**Calculated density of states near the Fermi level and volume per atom of crystals of space group I4/mmm**

Listed are 8 crystals of space group I4/mmm with their density of states near the Fermi level and volume per atom, as calculated with r2SCAN in VASP 6.6.1.

```
crystal   DOS within 0.2 eV of the Fermi level (states/eV per atom)  volume per atom (Å³)
SrP2                                                           0.56                25.398
KCo2As2                                                        0.43                19.146
ZrAu2                                                          0.55                18.755
LaRu2P2                                                        0.51                17.759
NiRu2Si6                                                       0.45                14.203
VCu8                                                           0.47                11.963
Hf2NbN3                                                        0.30                11.288
NbH                                                            0.41                10.062
```

A larger volume per atom tends to go with a higher density of states near the Fermi level. The tendency does not hold for KCo2As2 and LaRu2P2: the volume per atom of KCo2As2 is larger (19.146 Å³ against 17.759 Å³), while its density of states near the Fermi level is lower (0.43 states/eV per atom against 0.51 states/eV per atom).